# Calculated bulk modulus, maximum zone-centre phonon frequency without LO shift, minimum optical phonon frequency and formation energy of crystals of three elements

Below are the bulk modulus, maximum zone-centre phonon frequency without LO shift, minimum optical phonon frequency and formation energy of 11 crystals of three elements, all calculated in VASP at the PBEsol level.

| crystal | bulk modulus (GPa) | max. phonon at Γ, no LO shift (cm⁻¹) | min. optical phonon at Γ (cm⁻¹) | formation energy (eV/atom) |
|---|---|---|---|---|
| Tl2SiF6 (Fm-3m) | 24.8 | 704.1 | 44 | -2.6466 |
| Sc4AlN5 (Immm) | 218.1 | 689.6 | 91 | -1.8838 |
| BaSbBr (Fdd2) | 27.5 | 112.7 | 29 | -1.0292 |
| MgHgS2 (R3m) | 58.6 | 329.1 | 43 | -0.7867 |
| YInN2 (P-4m2) | 122.9 | 558.4 | 130 | -0.7671 |
| AlGa3Se6 (R3) | 75.4 | 284.0 | 59 | -0.5121 |
| PdAsS (P2_13) | 121.7 | 322.7 | 99 | -0.4239 |
| GaCuS2 (P6_3/mmc) | 77.0 | 460.4 | 22 | -0.3865 |
| Sc2ZnPb (P4/mmm) | 73.0 | 221.8 | 86 | -0.3699 |
| Zn3Ni2Cu (P4/mmm) | 156.7 | 260.8 | 108 | -0.2123 |
| CuAgS (Cmcm) | 52.3 | 312.7 | 33 | -0.1053 |

Where the minimum optical phonon frequency is higher, the bulk modulus tends to be higher too. Tl2SiF6 goes against this: its minimum optical phonon frequency is higher than that of GaCuS2 (44 cm⁻¹ against 22 cm⁻¹), yet its bulk modulus is lower (24.8 GPa against 77.0 GPa). The minimum optical phonon frequency is highest for YInN2, at 130 cm⁻¹, and lowest for GaCuS2, at 22 cm⁻¹.